Table of distance to the site's neighbours and change in volume per atom for point defects in crystals that contain barium

We calculated the distance to the site's neighbours and change in volume per atom of 12 point defects in crystals that contain barium with HSE06 in the unnamed code. The results are collected in the table.

| crystal | crystal structure | defect | mean distance to neighbours (Å) | change in volume (%) |
|---|---|---|---|---|
| BaSi2 | Pnma | 6.25% F | 2.600 | -1.872 |
| Ba2Nb5O9 | P4/mmm | Ca-doped, cell of 32 atoms | 2.880 | -1.091 |
| BaTiO3 | P4mm | 12.5% Sr | 2.801 | -1.032 |
| BaCu4As2 | R-3m | S-doped, cell of 28 atoms | 2.694 | -0.663 |
| Ba3Al3Ga2 | P6_3/mmc | Cu-doped, cell of 32 atoms | 2.510 | -0.274 |
| BaAg2Ge2 | I4/mmm | 10% Ga | 2.680 | 0.218 |
| Ba2LaTaO6 | R-3 | F-doped, cell of 30 atoms | 2.287 | 0.886 |
| Ba2SnO4 | I4/mmm | Pb-doped, cell of 35 atoms | 2.147 | 1.485 |
| Ba6NO3F2 | C2/m | Cs-doped, cell of 36 atoms | 3.036 | 1.553 |
| BaCo2Ge2 | I4/mmm | 10% Zn | 2.425 | 1.690 |
| BaO | NiAs type | 4.17% Br | 3.084 | 3.223 |
| Ba3SrTa2O9 | P6_3/m | Se-doped, cell of 30 atoms | 2.803 | 3.240 |

Within this set, knowing the change in volume per atom of a crystal says little about its distance to the site's neighbours. In this set, BaSi2 with 6.25% F has the smallest change in volume per atom, -1.872 %, and Se-doped Ba3SrTa2O9 the largest, 3.240 %.